Ionisation energy, minimum direct gap and electron affinity of sheets that contain hydrogen: Calculated Values

For 9 sheets that contain hydrogen, the ionisation energy, minimum direct gap and electron affinity were calculated with LDA using SIESTA 5.4.2, and the table gives the results.

| crystal | form | ionisation energy (eV) | minimum direct gap (eV) | electron affinity (eV) |
|---|---|---|---|---|
| CdH2O2 | single layer | 4.4 | 2.4 | 2.1 |
| Si3H | single layer | 4.7 | 1.4 | 4.0 |
| CaH2O2 | single layer | 5.0 | 4.2 | 0.7 |
| MgH2O2 | single layer | 4.6 | 3.9 | 0.7 |
| Y2MgH8 | single layer | 6.8 | 2.5 | 4.3 |
| MgB2H8 | single layer | 8.5 | 5.4 | 3.2 |
| LiHO | 4 layers | 5.0 | 4.2 | 0.8 |
| ZnH2O2 | single layer | 3.9 | 2.7 | 1.2 |
| MgAl2H8 | 3 layers | 7.5 | 4.4 | 3.5 |

Crystals with a higher ionisation energy mostly have a larger minimum direct gap as well. Si3H and ZnH2O2 run against this tendency: Si3H has the higher ionisation energy (4.7 eV against 3.9 eV), yet its minimum direct gap is smaller, 1.4 eV against 2.7 eV.